# Maximum atomic spin moment and density in crystals that contain manganese

Here we collect the maximum atomic spin moment and density of 15 crystals that contain manganese. The values come from calculations with PBE, run in VASP.

\begin{tabular}{lrrr}
\hline
crystal & structure & max. spin moment of an atom (μB) & density (g/cm³) \\
\hline
MnZnSe2 & R3m & 4.317 & 4.67 \\
MnTe & I-4m2 & 4.120 & 4.93 \\
MnPd3 & I4/mmm & 3.964 & 10.26 \\
MnPO4 & Cmcm & 3.673 & 3.70 \\
MnFe4Ni3Pt2 & P4mm & 3.440 & 11.08 \\
MnCoNi6 & C2/m & 3.269 & 8.67 \\
Mn3Fe2RuAs3 & Amm2 & 3.247 & 8.14 \\
MnCoNiPt & Pmmm & 3.236 & 12.04 \\
MnAlCoSn & F-43m & 3.232 & 7.08 \\
ScMn5Sn2C2 & I4/mmm & 3.052 & 6.90 \\
MnO2 & Fd-3m & 2.847 & 4.29 \\
MnCoO3 & R-3 & 2.824 & 5.50 \\
Ba2TiMnO6 & P4/mmm & 2.700 & 6.19 \\
Mn6GaSn & P-6m2 & 1.850 & 8.26 \\
LuMn2 & cubic Laves & 0.341 & 10.51 \\
\hline
\end{tabular}

We find no clear link between the density and the maximum atomic spin moment here. Crystals that contain nickel number 3. On average their density is 10.60 g/cm³, against 6.70 g/cm³ for the others. The density is highest for MnCoNiPt, at 12.04 g/cm³. It is lowest for MnPO4, at 3.70 g/cm³.